Calculated with PBE in the unnamed code: maximum atomic spin moment and gap between filled and empty levels of 7 point defects in crystals that contain sulfur.

| crystal | crystal structure | defect | max. spin moment of an atom (μB) | gap between filled and empty levels (eV) |
|---|---|---|---|---|
| MnS | R-3m | Fe-doped, cell of 28 atoms | 4.075 | 0.00 |
| MgS | rock salt | 3.7% As | 0.307 | 0.00 |
| ZrTiS4 | Pmmn | Fe-doped, cell of 24 atoms | 2.799 | 0.18 |
| HfSn3S8 | R-3m | middle pair of P dopants, cell of 48 atoms | 0.324 | 0.19 |
| Pt4Se7S | – | Fe-doped, sheet, cell of 24 atoms | 1.845 | 0.20 |
| Ga4In2SeS5 | – | Zn-doped, sheet, cell of 36 atoms | 0.087 | 0.25 |
| CdS | I-4m2 | 12.5% Mn, +2% biaxial strain in the (001) plane | 4.144 | 0.55 |

Here the maximum atomic spin moment varies without a clear connection to the gap between filled and empty levels.